Crystals of space group R3m compared by mean nearest-neighbour distance, shear modulus, elastic constant C11 and bulk modulus

Below are mean nearest-neighbour distance, shear modulus, elastic constant C11 and bulk modulus for 7 crystals of space group R3m. All values come from GFN1-xTB calculations run in tblite.

```
crystal      mean nearest-neighbour distance (Å)  shear modulus (GPa)  C11 (GPa)  bulk modulus (GPa)
Ga2In3AsP4                                2.4968                 29.4     108.90               68.45
Al3Ga2AsP4                                2.4083                 36.7     124.06               67.10
Ga2In5As3P4                               2.5217                 20.6      92.06               62.97
HfSi4GeN8                                 1.8910                140.3     403.77              202.86
Al5As2P3                                  2.3963                 33.6     121.64               68.58
B4P3N                                     1.8307                133.0     353.90              192.30
NbSi3Ge3C                                 2.1512                 15.2      45.06               43.80
```

There is no exception here: the order of the crystals by elastic constant C11 matches their order by shear modulus. A mean elastic constant C11 of 111.67 GPa holds for the 4 crystals that contain arsenic. The rest average 267.58 GPa. The elastic constant C11 ranges from 45.06 GPa for NbSi3Ge3C to 403.77 GPa for HfSi4GeN8.